## Calculated transverse speed of sound, effective hole mass and Poisson's ratio of crystals that contain magnesium

For 10 crystals that contain magnesium, the table reports transverse speed of sound, effective hole mass and Poisson's ratio as obtained from calculations with r2SCAN. These calculations were carried out in VASP.

```
crystal	transverse speed of sound (km/s)	hole mass (mₑ)	Poisson's ratio
CaMg2As2 (P-3m1)	3.469	0.285	0.202
Mg5Se4S (Immm)	3.518	0.599	0.216
CaMgGe (half-Heusler)	3.243	0.981	0.219
CaMg2Bi2 (P-3m1)	2.147	0.148	0.222
CaMgSe2 (P4/mmm)	3.166	0.382	0.223
MgTe (wurtzite)	1.898	0.509	0.341
MgS (P6_3mc)	3.220	0.818	0.343
MgSe (wurtzite)	2.318	0.625	0.344
MgCdSeS (Pmm2)	2.095	0.473	0.357
MgCd5SeS5 (P31m)	1.944	0.469	0.370
```

Within this table, the effective hole mass and the transverse speed of sound show no evident correlation. Across the table, the effective hole mass is largest for CaMgGe and smallest for CaMg2Bi2. The two values are 0.981 mₑ and 0.148 mₑ.